This table contains calculated values of the density, mean nearest-neighbour distance and formation energy for 19 crystals that contain silicon. The calculations were made with MACE-MPA-0 in MACE.

| crystal | structure | density (g/cm³) | mean nearest-neighbour distance (Å) | formation energy (eV/atom) |
|---|---|---|---|---|
| YTaSi2O8 | I-4m2 | 5.50 | 1.7364 | −3.105 |
| BaZrSi3O9 | P-6c2 | 3.64 | 1.7541 | −3.190 |
| SiGeS2O2 | C2 | 2.82 | 1.8400 | −1.349 |
| Li4Hf2SiGeO10 | P-4m2 | 5.24 | 1.8510 | −2.778 |
| MgSiO3 | R32 | 3.73 | 1.8538 | −2.747 |
| ZrHfSi2O8 | Pmmm | 5.88 | 1.9013 | −2.907 |
| CdCu2SiO4 | P-3m1 | 5.68 | 1.9041 | −1.035 |
| ZrSiN2 | P4/mmm | 5.43 | 2.2301 | −0.517 |
| SiP2 | Pa-3 | 3.15 | 2.2454 | −0.130 |
| Co2Ni2SiGe3 | P1 | 7.62 | 2.3262 | −0.336 |
| Cr3MoSi4 | R3 | 5.72 | 2.3752 | −0.315 |
| V6SiAs | Pm-3 | 6.59 | 2.3991 | −0.428 |
| PdPtSi2 | P2_1/m | 9.91 | 2.4374 | −0.632 |
| ErCo4Si | P-6m2 | 8.75 | 2.4470 | −0.380 |
| Hf2TiNiSi4 | Pm | 7.86 | 2.4660 | −0.602 |
| Co2RuSi | Heusler | 8.60 | 2.4930 | −0.005 |
| TiSi2 | Cmcm | 4.02 | 2.4969 | −0.568 |
| HfTiSiGe | Pm | 8.19 | 2.5681 | −0.670 |
| CaAl2SiPb | P3m1 | 4.50 | 2.6737 | −0.153 |

Where the mean nearest-neighbour distance is larger, the formation energy is usually higher too. An exception is HfTiSiGe: its mean nearest-neighbour distance is larger than that of SiP2 (2.5681 Å against 2.2454 Å), yet its formation energy is lower (−0.670 eV/atom against −0.130 eV/atom). CaAl2SiPb has the largest mean nearest-neighbour distance of the table, 2.6737 Å, and YTaSi2O8 the smallest, 1.7364 Å. A similar mean nearest-neighbour distance does not imply a similar formation energy: SiGeS2O2 and MgSiO3 have 1.8400 Å and 1.8538 Å but −1.349 eV/atom and −2.747 eV/atom.